The values in the table below are the birefringence, refractive index and minimum direct gap of 12 crystals of two elements, calculated with PBEsol using Quantum ESPRESSO.

```
crystal	birefringence, extraordinary less ordinary index	long-wavelength refractive index	minimum direct gap (eV)
SiC5 (P3m1)	-0.0215	2.628	3.06
MgO (Pm-3n)	0.0000	1.629	2.86
SnF2 (fluorite)	0.0000	1.964	3.34
RbF (zinc blende)	0.0000	1.357	5.20
RbBr (zinc blende)	0.0000	1.433	4.27
KBr (zinc blende)	0.0000	1.445	4.37
MgSe (rock salt)	0.0000	2.590	2.50
BeF2 (P6_222)	0.0023	1.328	8.20
LiCl (wurtzite)	0.0094	1.591	5.84
Si3N4 (P6_3/m)	0.0192	2.076	4.38
PbF2 (P4_12_12)	0.0375	1.846	4.25
KBr (P6_3/mmc)	0.0476	1.495	4.22
```

The refractive index tends to move opposite to the minimum direct gap, in the sense that crystals whose minimum direct gap is larger mostly have a lower refractive index. Not every pair fits, though. Si3N4 has a minimum direct gap of 4.38 eV and KBr (P6_3/mmc) one of 4.22 eV, so Si3N4 is the one with the larger minimum direct gap, and still its refractive index of 2.076 is higher than the 1.495 of KBr (P6_3/mmc). The mean refractive index is 1.458 for the 3 crystals that contain bromine and 1.890 for all the others.